**Calculation of volume per atom and density for crystals of space group P2/m**

Below, 9 crystals of space group P2/m are listed together with their volume per atom and density, which were obtained from optB88-vdW calculations in CP2K. The values of mean atomic mass were obtained from the formula, not from the calculations.

| crystal | volume per atom (Å³) | mean atomic mass (u) | density (g/cm³) |
|---|---|---|---|
| Si3C | 15.3 | 24 | 2.613 |
| SrCaN | 26.3 | 47 | 2.982 |
| Si3Ge | 21.2 | 39 | 3.072 |
| NbSnS4 | 22.3 | 57 | 4.213 |
| ZrHfSe4 | 25.7 | 98 | 6.314 |
| Sn3Pb5Se8 | 30.3 | 126 | 6.929 |
| PdMoTe4 | 27.2 | 119 | 7.249 |
| TaPtSe4 | 23.6 | 115 | 8.103 |
| PtWSe4 | 22.9 | 116 | 8.415 |

A tendency is seen for the mean atomic mass to rise with the volume per atom: a larger volume per atom mostly goes with a higher mean atomic mass. This tendency is not followed by SrCaN and PtWSe4. Although SrCaN has the larger volume per atom (26.3 Å³, compared with 22.9 Å³ for PtWSe4), its mean atomic mass of 47 u is lower than the 116 u of PtWSe4. The smallest volume per atom was calculated for Si3C and the largest for Sn3Pb5Se8, with values of 15.3 Å³ and 30.3 Å³ respectively.